Table of formation energy, minimum direct gap, lattice parameter a and density for crystals of space group Fm-3m that contain oxygen

We calculated the formation energy, minimum direct gap, lattice parameter a and density of 16 crystals of space group Fm-3m that contain oxygen with rSCAN in VASP. The results are collected in the table below.

```
crystal    formation energy (eV/atom)  minimum direct gap (eV)  a (Å)  density (g/cm³)
Li2NbVO6                      -2.4047                     0.83   7.66              3.7
Na2NbVO6                      -2.4901                     0.83   7.69              4.2
NbVAg2O6                      -1.8220                     0.59   7.74              6.5
NaLaTi2O6                     -3.3517                     2.21   7.75              5.0
K2NbVO6                       -2.5095                     0.81   7.81              4.4
Rb2NbVO6                      -2.3950                     0.82   7.92              5.5
Sr2TiSnO6                     -3.0060                     3.52   7.97              5.7
NaLaSn2O6                     -2.2964                     2.51   8.05              6.3
Mg2ZrSnO6                     -2.2633                     1.60   8.06              4.5
Rb2TaNbO6                     -2.7371                     2.05   8.10              6.8
Ba2TiSnO6                     -2.9943                     3.40   8.12              6.7
NaLaHf2O6                     -3.5308                     3.33   8.14              7.6
NaLaZr2O6                     -3.3942                     3.12   8.23              5.2
Ba2NaIO6                      -2.0952                     3.27   8.32              6.0
Ba2ZrSnO6                     -3.1054                     4.82   8.33              6.7
BaSrZr2O6                     -3.6254                     3.78   8.35              5.8
```

The largest lattice parameter a in the table belongs to BaSrZr2O6 (8.35 Å), and the smallest to Li2NbVO6 (7.66 Å). The minimum direct gap and the lattice parameter a tend to rise together: a larger minimum direct gap usually goes with a larger lattice parameter a. The tendency does not hold for Sr2TiSnO6 and NaLaZr2O6. For Sr2TiSnO6, the minimum direct gap is 3.52 eV and the lattice parameter a is 7.97 Å. For NaLaZr2O6, they are 3.12 eV and 8.23 Å. So Sr2TiSnO6 has the larger minimum direct gap but the smaller lattice parameter a. Likewise, Li2NbVO6 does not follow the tendency when set against K2NbVO6. With 0.83 eV, Li2NbVO6 has the larger minimum direct gap, while K2NbVO6 has 0.81 eV. The lattice parameter a of Li2NbVO6, however, is smaller: 7.66 Å, where K2NbVO6 has 7.81 Å. Averaged over the 5 crystals that contain vanadium, the lattice parameter a is 7.76 Å. Averaged over the rest, it is 8.13 Å.